Using VASP with PBE, the ionisation energy and minimum direct gap were calculated for 12 films that contain silicon. The table shows the results. Structures were not relaxed with the method used here but earlier, with PBEsol.

| crystal | crystal structure | film | ionisation energy (eV) | minimum direct gap (eV) |
|---|---|---|---|---|
| SrSiN2(010) | P2_1/c | 3.6 Å | 3.2 | 1.5 |
| SiGe(10-10) | wurtzite | 13.6 Å, H-capped | 4.3 | 0.7 |
| SiGe3(10-10) | P6_3mc | 10.3 Å, H-capped | 4.4 | 0.8 |
| Si2GeSn(11-20) | R3m | 10.2 Å, H-capped | 4.5 | 0.9 |
| SiSn(010) | Cm | 8.4 Å, H-capped | 4.6 | 1.0 |
| Si5Ge(010) | Imm2 | 11.6 Å, H-capped | 4.6 | 0.9 |
| Si2Ge(11-20) | P3m1 | 7.8 Å, H-capped | 4.7 | 1.2 |
| SnGeSiC(11-20) | R3m | 3.7 Å | 4.9 | 1.0 |
| SiC(110) | zinc blende | 12.3 Å, H-capped | 5.1 | 1.8 |
| ZnSiN2(11-20) | R-3m | 5.6 Å | 5.3 | 1.1 |
| Si2N2O(010) | – | 8 Å, N at the surface | 6.5 | 3.1 |
| SiO2(110) | C222_1 | 4.4 Å | 8.3 | 5.5 |

At the top of the range of ionisation energy is SiO2(110) with 8.3 eV. At the bottom is SrSiN2(010) with 3.2 eV. On the whole, the minimum direct gap is larger where the ionisation energy is higher. The tendency does not hold for Si5Ge(010) and SrSiN2(010): Si5Ge(010) has the higher ionisation energy, 4.6 eV against 3.2 eV, but a smaller minimum direct gap, 0.9 eV against 1.5 eV.